**Crystals that contain nitrogen: calculated birefringence, refractive index and static permittivity**

The birefringence, refractive index and static permittivity of 9 crystals that contain nitrogen are listed in the table below. All values were calculated at the r2SCAN+D3(BJ)-ATM level with the unnamed code.

| crystal | structure | birefringence, extraordinary less ordinary index | long-wavelength refractive index | static relative permittivity |
|---|---|---|---|---|
| Zr2N2O | I4/mmm | −0.377 | 2.30 | 13.9 |
| Zr2TiZn3N6 | P31m | −0.351 | 2.93 | 52.6 |
| ZrZnN2 | P3m1 | −0.288 | 2.82 | 35.1 |
| Ca2H3NO6 | P-62m | −0.106 | 1.69 | 9.2 |
| AgPN2 | I-42d | −0.057 | 2.35 | 11.0 |
| Al2GaInN4 | I-4 | −0.016 | 2.27 | 9.5 |
| BN | zinc blende | 0.000 | 2.11 | 6.9 |
| MgGeN2 | I-42d | 0.080 | 2.17 | 8.7 |
| CdCN2 | R-3m | 0.651 | 2.04 | 10.8 |

The highest birefringence in the table is found for CdCN2 (0.651), and the lowest for Zr2N2O (-0.377). On the whole, crystals with a higher birefringence are found to have a lower static permittivity. Contrary to this tendency, CdCN2 has a higher birefringence than Ca2H3NO6 (0.651 against -0.106), while its static permittivity is higher (10.8 against 9.2). A mean birefringence of -0.339 is obtained for the 3 crystals that contain zirconium, and one of 0.092 for the remaining crystals.